# Electron affinity and mean nearest-neighbour distance of films with (11-20) faces

This table lists the electron affinity and mean nearest-neighbour distance of 15 films with (11-20) faces, which I calculated with PBE in GPAW.

| crystal | crystal structure | film | electron affinity (eV) | mean nearest-neighbour distance (Å) |
|---|---|---|---|---|
| CdSnS3(11-20) | R-3 | 13.2 Å | 5.54 | 2.5027 |
| AlAs(11-20) | wurtzite | 6.1 Å | 4.44 | 2.4545 |
| GaBAs2(11-20) | R3m | 14.9 Å | 4.41 | 2.1772 |
| LiGaSe2(11-20) | R3m | 8.1 Å | 4.40 | 2.3878 |
| GaAs(11-20) | wurtzite | 10.2 Å | 3.99 | 2.4742 |
| Al2TeC(11-20) | – | 7 Å, Te at the surface | 3.86 | 2.1014 |
| AlInBiSb(11-20) | R3m | 4.6 Å | 3.72 | 2.7300 |
| Al2BiAs(11-20) | R3m | 4.3 Å | 3.52 | 2.5107 |
| YAgF4(11-20) | R-3m | 7.9 Å | 3.48 | 2.2292 |
| AlCuTe2(11-20) | R-3m | 8.0 Å | 3.35 | 2.4830 |
| MgZnSe2(11-20) | P3m1 | 4.1 Å | 3.34 | 2.4323 |
| SrZn2As2(11-20) | P-3m1 | 8.5 Å | 3.11 | 2.6247 |
| NaGeN(11-20) | P6_3mc | 7.8 Å | 2.24 | 2.0855 |
| LaYO3(11-20) | P3m1 | 5.7 Å | 1.41 | 2.1948 |
| BaCaF4(11-20) | R-3m | 8.4 Å | 0.94 | 2.3760 |

Of all the crystals here, AlInBiSb(11-20) has the largest mean nearest-neighbour distance (2.7300 Å) and NaGeN(11-20) the smallest mean nearest-neighbour distance (2.0855 Å). Knowing the electron affinity of a crystal in this table tells little about its mean nearest-neighbour distance.